# Effective hole mass and mean nearest-neighbour distance of crystals of space group Cm: calculated values

Calculations with PBEsol in Quantum ESPRESSO gave the effective hole mass and mean nearest-neighbour distance for 9 crystals of space group Cm, which are tabulated below.

| crystal | hole mass (mₑ) | mean nearest-neighbour distance (Å) |
|---|---|---|
| Mg3ZnCd2Te6 | 0.3 | 2.7229 |
| AlGaIn2S6 | 0.9 | 2.3798 |
| Cd2TeS | 0.2 | 2.6089 |
| Al2AsP | 0.3 | 2.3907 |
| Y2Sc2AlN5 | 0.6 | 2.1461 |
| Mg6SbAs3 | 0.1 | 2.6770 |
| Cd6SeS5 | 0.3 | 2.5342 |
| Rb3TaNb2O9 | 1.9 | 2.0878 |
| Sc2AlGaS6 | 1.3 | 2.3753 |

Among these crystals, the effective hole mass was largest for Rb3TaNb2O9, with 1.9 mₑ, and smallest for Mg6SbAs3, with 0.1 mₑ. Across the table, the mean nearest-neighbour distance mostly decreased where the effective hole mass increased. The comparison of Mg3ZnCd2Te6 with Cd2TeS ran counter to this: an effective hole mass of 0.3 mₑ against 0.2 mₑ came with a mean nearest-neighbour distance of 2.7229 Å against 2.6089 Å, so the mean nearest-neighbour distance of Mg3ZnCd2Te6 was larger. Grouping the crystals showed a mean effective hole mass of 0.3 mₑ for the 3 that contain cadmium, against 0.8 mₑ for all others.